### Films that contain sulfur: calculated minimum direct gap, ionisation energy and electron affinity

Here we compare 12 films that contain sulfur in terms of their minimum direct gap, ionisation energy and electron affinity. The values were computed with LAK, using VASP 6.6.1. Before these calculations, all structures were relaxed with r2SCAN.

| crystal | crystal structure | film | minimum direct gap (eV) | ionisation energy (eV) | electron affinity (eV) |
|---|---|---|---|---|---|
| RbYS2(11-20) | R-3m | 8.2 Å | 3.0 | 4.8 | 1.841 |
| KSbS2(001) | C2/c | 5.8 Å | 1.8 | 5.0 | 3.209 |
| Pb2TeS(11-20) | R-3m | 8.9 Å | 1.6 | 4.8 | 3.297 |
| Na2S(111) | antifluorite | 7.5 Å | 2.9 | 4.3 | 1.352 |
| Na3SbS4(001) | I-43m | 17.8 Å | 2.8 | 6.6 | 3.862 |
| Pb3Se2S(11-20) | P-3m1 | 8.5 Å | 1.7 | 4.8 | 3.172 |
| PbS(001) | rock salt | 14.8 Å | 1.4 | 4.5 | 3.100 |
| K2S(111) | antifluorite | 4.3 Å | 2.4 | 3.3 | 1.140 |
| MgCdS2(11-20) | R-3m | 15.2 Å | 1.5 | 5.4 | 3.953 |
| Na4SeS(101) | P4/mmm | 7.7 Å | 2.8 | 4.3 | 1.480 |
| HfSnS4(110) | Imma | 10.3 Å | 1.6 | 6.5 | 4.930 |
| CdS(11-20) | wurtzite | 8.3 Å | 2.5 | 6.5 | 4.030 |

On the whole, the electron affinity is larger in crystals whose ionisation energy is higher, although not in every case. One exception is Na3SbS4(001): its ionisation energy of 6.6 eV is higher than that of HfSnS4(110) (6.5 eV), but its electron affinity, 3.862 eV, is smaller than the 4.930 eV of HfSnS4(110). In this set, no crystal exceeds HfSnS4(110) in electron affinity (4.930 eV), and none falls below K2S(111) (1.140 eV).